The electron affinity, minimum direct gap and ionisation energy shown below for 6 films that contain chlorine were calculated with r2SCAN+D3(BJ), with every run done in GPAW 26.7.0. Before these calculations, all structures were relaxed with a different method, PBEsol.

| crystal | crystal structure | film | electron affinity (eV) | minimum direct gap (eV) | ionisation energy (eV) |
|---|---|---|---|---|---|
| CuCl(110) | zinc blende | 11.2 Å | 3.7 | 1.83 | 5.6 |
| Cd2AsCl(11-20) | P3m1 | 4.4 Å | 3.6 | 2.41 | 5.7 |
| CsCl(001) | rock salt | 13.8 Å | 0.6 | 5.46 | 6.1 |
| KCl(001) | rock salt | 18.7 Å | 0.7 | 5.83 | 6.6 |
| NaCl(110) | rock salt | 7.9 Å | 1.5 | 5.17 | 6.6 |
| Na2BrCl(110) | P4/mmm | 14.4 Å | 1.4 | 5.47 | 6.9 |

The ionisation energy ranges from 5.6 eV for CuCl(110) to 6.9 eV for Na2BrCl(110). In this set, a larger minimum direct gap generally comes with a higher ionisation energy, although the relation is not strict. The rule does not hold for every pair. Although CsCl(001) has the larger minimum direct gap (5.46 eV, compared with 5.17 eV for NaCl(110)), its ionisation energy of 6.1 eV is lower than the 6.6 eV of NaCl(110).